Below are the volume per atom and density of 11 elemental crystals. The calculations used BLYP+D4 as implemented in the unnamed plane-wave code.

```
crystal,volume per atom (Å³),density (g/cm³)
C (diamond),5.68,3.51
Ti (hcp),17.22,4.62
Ti (fcc),17.15,4.63
Sn (diamond),36.32,5.43
As (Pm-3m),20.05,6.21
Ga (Cmcm),18.32,6.32
Sb (fcc),27.41,7.38
Co (P-3m1),10.71,9.14
Cu (fcc),11.43,9.23
Pb (fcc),31.58,10.89
Pt (fcc),15.64,20.71
```

Knowing the volume per atom of a crystal in this table tells little about its density. Mean atomic mass in u divided by volume per atom in Å³, times 1.6605, gives the density in g/cm³.